### Computed density, elastic constant C33 and volume per atom of crystals that contain gallium

The table lists 9 crystals that contain gallium with their density, elastic constant C33 and volume per atom. All values were calculated with PET-OMAD-S in UPET.

```
crystal      structure  density (g/cm³)  C33 (GPa)  volume per atom (Å³)
LiHfGa           P-6m2              8.6     131.25                 16.44
YGa3In2N6         P3m1              6.1     265.73                 13.82
Ga2In2Sb3As        R3m              5.6      92.78                 30.05
Y2Sc2GaN5       I4/mmm              5.5     375.93                 12.29
AlGa3InSb5         R3m              5.3      92.77                 29.83
AlGa2InAs4       P-42m              5.0      90.32                 24.10
Ga3In4As2P5        R3m              4.8     128.44                 23.90
ZnAlGaSe4          I-4              4.8      68.14                 23.54
Al2Ga5As4P3        R3m              4.4     140.11                 21.63
```

Crystals with a higher elastic constant C33 tend to have a smaller volume per atom. The rule is not strict. Ga2In2Sb3As is an exception. Its elastic constant C33 is higher than that of ZnAlGaSe4 (92.78 GPa against 68.14 GPa). Yet its volume per atom, 30.05 Å³, is larger than that of ZnAlGaSe4, 23.54 Å³.